This table gives lattice parameter a, minimum direct gap and density for 15 crystals of space group P-4m2. The values are not measured. They were calculated with rSCAN, using GPAW.

<table>
<tr><th>crystal</th><th>a (Å)</th><th>minimum direct gap (eV)</th><th>density (g/cm³)</th></tr>
<tr><td>TaAlO4</td><td>3.38</td><td>3.513</td><td>7.675</td></tr>
<tr><td>ScTaO4</td><td>3.49</td><td>3.423</td><td>7.657</td></tr>
<tr><td>GaAlN2</td><td>3.15</td><td>3.373</td><td>4.689</td></tr>
<tr><td>Be2SeS</td><td>3.55</td><td>3.193</td><td>3.396</td></tr>
<tr><td>LaTaO4</td><td>3.61</td><td>3.067</td><td>8.496</td></tr>
<tr><td>YGaN2</td><td>3.47</td><td>2.172</td><td>5.282</td></tr>
<tr><td>Al2AsP</td><td>3.94</td><td>1.802</td><td>3.067</td></tr>
<tr><td>GaAlAs2</td><td>4.02</td><td>1.521</td><td>4.469</td></tr>
<tr><td>Ga2AsP</td><td>3.94</td><td>1.515</td><td>4.696</td></tr>
<tr><td>GaAlSb2</td><td>4.35</td><td>0.899</td><td>4.861</td></tr>
<tr><td>Cd2TeSe</td><td>4.49</td><td>0.885</td><td>5.634</td></tr>
<tr><td>Si3Ge</td><td>3.89</td><td>0.853</td><td>3.139</td></tr>
<tr><td>CdHgS2</td><td>4.18</td><td>0.655</td><td>6.084</td></tr>
<tr><td>In2AsP</td><td>4.24</td><td>0.513</td><td>5.174</td></tr>
<tr><td>HgCdTe2</td><td>4.65</td><td>0.329</td><td>6.671</td></tr>
</table>

Crystals with a larger minimum direct gap mostly have a smaller lattice parameter a. This is a tendency, not a strict rule. GaAlAs2 and Si3Ge do not follow this tendency. GaAlAs2 has the larger minimum direct gap (1.521 eV against 0.853 eV), but its lattice parameter a is larger (4.02 Å against 3.89 Å). Likewise, Be2SeS does not follow the tendency when set against YGaN2. With 3.193 eV, Be2SeS has the larger minimum direct gap, while YGaN2 has 2.172 eV. The lattice parameter a of Be2SeS, however, is larger: 3.55 Å, where YGaN2 has 3.47 Å. Among these crystals, the lattice parameter a ranges from 3.15 Å for GaAlN2 to 4.65 Å for HgCdTe2. The 3 crystals that contain cadmium have a mean lattice parameter a of 4.44 Å. The mean for the other crystals is 3.75 Å.